Calculated ionisation energy and minimum direct gap for films with (11-20) faces

The table lists 9 films with (11-20) faces. For each one it gives the ionisation energy and minimum direct gap. All values were calculated with BLYP in SIESTA. We did not relax the structures with the same method. The relaxation was done before, with PBE.

| crystal | crystal structure | film | ionisation energy (eV) | minimum direct gap (eV) |
|---|---|---|---|---|
| CaZrPN(11-20) | R3m | 3.5 Å | 3.787 | 1.791 |
| Pb4TeSeS2(11-20) | R3m | 4.4 Å | 4.455 | 1.621 |
| Si3Ge(11-20) | R3m | 7.8 Å, H-capped | 4.479 | 1.399 |
| Ga2InSb2As(11-20) | P3m1 | 4.4 Å | 4.597 | 1.470 |
| CdPbSeS(11-20) | R3m | 8.5 Å | 5.021 | 1.908 |
| Na3I2Cl(11-20) | P-3m1 | 4.4 Å | 5.545 | 3.897 |
| MgZn4Se4S(11-20) | R3m | 4.0 Å | 5.551 | 2.752 |
| YAlO3(11-20) | R-3c | 5.3 Å | 5.921 | 4.122 |
| Li2NbBiO6(11-20) | R-3 | 7.9 Å | 6.820 | 0.917 |

The ionisation energy is highest for Li2NbBiO6(11-20) (6.820 eV) and lowest for CaZrPN(11-20) (3.787 eV). In this table, minimum direct gap and ionisation energy show no clear relation.